Values of mean nearest-neighbour distance, formation energy and density across crystals that contain calcium

This table holds the mean nearest-neighbour distance, formation energy and density for 10 crystals that contain calcium. None of it is measured: the numbers were computed with AM05, using SIESTA. No calculation is needed for the mean atomic mass: it follows from the chemical formula.

```
crystal    structure  mean nearest-neighbour distance (Å)  mean atomic mass (u)  formation energy (eV/atom)  density (g/cm³)
CaSnBi2       P4/mmm                                 3.42                144.19                       -0.44            8.175
CaAg5         P6/mmm                                 2.86                 96.57                       -0.15            7.823
CaZn5Te6       P-31m                                 2.87                 94.38                       -0.31            6.335
BaCaSn2O6     P4/mmm                                 2.22                 51.08                       -2.21            6.138
SrCaSn2O6     P4/mmm                                 2.20                 46.11                       -2.19            5.665
KCaZrBiO6      F-43m                                 2.23                 47.54                       -2.20            5.503
BaCaTi2O6       Amm2                                 2.03                 36.91                       -3.25            5.037
Ca2ZrSnO6     P4/mmm                                 2.20                 38.61                       -2.66            4.734
Rb5Ca2As3     I4/mmm                                 3.38                 73.23                       -0.63            3.356
Ca3GeS         Pm-3m                                 2.81                 44.98                       -1.01            2.665
```

The density ranges from 2.665 g/cm³ for Ca3GeS up to 8.175 g/cm³ for CaSnBi2. Where the mean atomic mass is higher, the density is usually higher too. For Rb5Ca2As3 and SrCaSn2O6 the rule breaks down. The mean atomic mass is 73.23 u for Rb5Ca2As3 and 46.11 u for SrCaSn2O6, while the density is 3.356 g/cm³ for Rb5Ca2As3 and 5.665 g/cm³ for SrCaSn2O6, so the density of Rb5Ca2As3 is lower. For Rb5Ca2As3 the atoms are heavier than for SrCaSn2O6, yet Rb5Ca2As3 is less dense. The reason is that they take up more room, 36.23 Å³ per atom compared with 13.52 Å³, and density is mean atomic mass over volume per atom.